Calculated elastic constant C13 and lattice parameter a for 8 crystals of space group P-3m1 are given in the table. The calculations used PW91 as implemented in SIESTA.

| crystal | C13 (GPa) | a (Å) |
|---|---|---|
| RbAgCl2 | 20.1 | 4.233 |
| KAgCl2 | 21.3 | 4.147 |
| Mg2CdSb2 | 26.2 | 4.660 |
| Mg3P2 | 31.5 | 4.198 |
| Y2InN3 | 77.1 | 3.462 |
| Sc2AlN3 | 81.4 | 3.108 |
| MgZn2N2 | 82.3 | 3.352 |
| MgHg2N2 | 91.8 | 3.463 |

There is a general tendency for the lattice parameter a to be smaller in crystals whose elastic constant C13 is higher, with some departures. This does not hold for MgHg2N2 and Sc2AlN3. Although the elastic constant C13 of MgHg2N2 is higher (91.8 GPa compared with 81.4 GPa), its lattice parameter a is larger (3.463 Å compared with 3.108 Å). For the 4 crystals that contain nitrogen, the elastic constant C13 averages 83.2 GPa. The remaining crystals average 24.8 GPa.